Calculated elastic constant C11, density and lattice parameter c of crystals with the wurtzite structure

This section collects the elastic constant C11, density and lattice parameter c of 18 crystals with the wurtzite structure. Every value was obtained from PET-MAD-S 1.6 calculations carried out in UPET.

| crystal | C11 (GPa) | density (g/cm³) | c (Å) |
|---|---|---|---|
| BN | 913.66 | 3.5 | 4.21 |
| MgO | 196.30 | 2.8 | 5.01 |
| BP | 400.97 | 3.0 | 5.30 |
| CuO | 161.96 | 5.9 | 5.30 |
| BeSe | 155.07 | 4.2 | 6.00 |
| PbSe | 44.46 | 6.6 | 6.19 |
| WN | 342.16 | 13.9 | 6.27 |
| MgS | 87.32 | 2.1 | 6.47 |
| BeTe | 107.59 | 5.0 | 6.58 |
| GaAs | 122.56 | 5.3 | 6.61 |
| CdS | 83.55 | 4.7 | 6.74 |
| MgSe | 72.60 | 3.2 | 6.82 |
| HgS | 72.07 | 7.4 | 6.86 |
| GaSb | 95.14 | 5.5 | 7.14 |
| HgSe | 65.96 | 7.8 | 7.20 |
| MgTe | 54.09 | 3.7 | 7.47 |
| HgTe | 59.25 | 7.7 | 7.65 |
| WP | 126.57 | 11.0 | 8.09 |

The elastic constant C11 ranges from 44.46 GPa for PbSe to 913.66 GPa for BN. In these crystals, a larger lattice parameter c generally goes along with a lower elastic constant C11. Comparing WP with PbSe shows a departure from the tendency: WP has the larger lattice parameter c (8.09 Å versus 6.19 Å) but the higher elastic constant C11 (126.57 GPa versus 44.46 GPa). For HgS 72.07 GPa, HgSe 65.96 GPa, HgTe 59.25 GPa, each step down the group of the varying element lowers the elastic constant C11.